Worked example: substitution energy and maximum gap near the Fermi level of point defects in crystals that contain cadmium

Here we look at 18 point defects in crystals that contain cadmium. For each one, the substitution energy and maximum gap near the Fermi level were calculated with PBEsol, using Quantum ESPRESSO 7.5.

| crystal | crystal structure | defect | substitution energy (eV) | max. gap near the Fermi level (eV) |
|---|---|---|---|---|
| CdCl2 | – | Se-doped, sheet, cell of 36 atoms | 2.676 | 2.870 |
| MgCdSn2O6 | R3 | Ga-doped, cell of 40 atoms | 1.643 | 1.735 |
| CdTe | zinc blende | Cu-doped, cell of 32 atoms | 1.167 | 0.582 |
| MgCdSeS | Pmm2 | Sb-doped, cell of 24 atoms | 3.300 | 0.663 |
| Zn3CdSeS3 | P3m1 | Mg-doped, +3% biaxial strain in the (0001) plane, cell of 32 atoms | -1.364 | 1.340 |
| Be3CdO4 | Pm | Ag-doped, cell of 32 atoms | 2.138 | 1.426 |
| MgZnCd2O4 | P3m1 | La-doped, cell of 32 atoms | -1.428 | 0.226 |
| Cd2SeS | P3m1 | Ga-doped, cell of 36 atoms | 0.564 | 0.606 |
| ZnGa4CdO8 | F-43m | Pb-doped, cell of 28 atoms | 3.699 | 1.020 |
| ZnCd3Se4 | P-43m | Sb-doped, cell of 32 atoms | 2.247 | 0.300 |
| CdGeP2 | I-42d | Tl-doped, cell of 32 atoms | 1.302 | 0.441 |
| Zn2Cd4Se3S3 | P3m1 | P-doped, cell of 36 atoms | 2.275 | 0.560 |
| ZnCdSn2O6 | R3 | Ga-doped, cell of 40 atoms | 1.530 | 1.345 |
| ZnCdSe2 | P6_3mc | Br-doped, −1.5% biaxial strain in the (0001) plane, cell of 32 atoms | 0.946 | 0.425 |
| ZnCdSiO4 | I2_12_12_1 | F-doped, cell of 28 atoms | 0.590 | 1.869 |
| CdS | wurtzite | In-doped, cell of 36 atoms | 0.761 | 0.944 |
| MgCdSn2P4 | I-4 | Ag-doped, cell of 32 atoms | 1.130 | 0.787 |
| ZnCdTe2 | P3m1 | Al-doped, cell of 36 atoms | 0.845 | 0.628 |

If you compare the maximum gap near the Fermi level with the substitution energy, you will not find any clear pattern here.

The defects are neutral, and their energies are for atoms exchanged with the pure elements.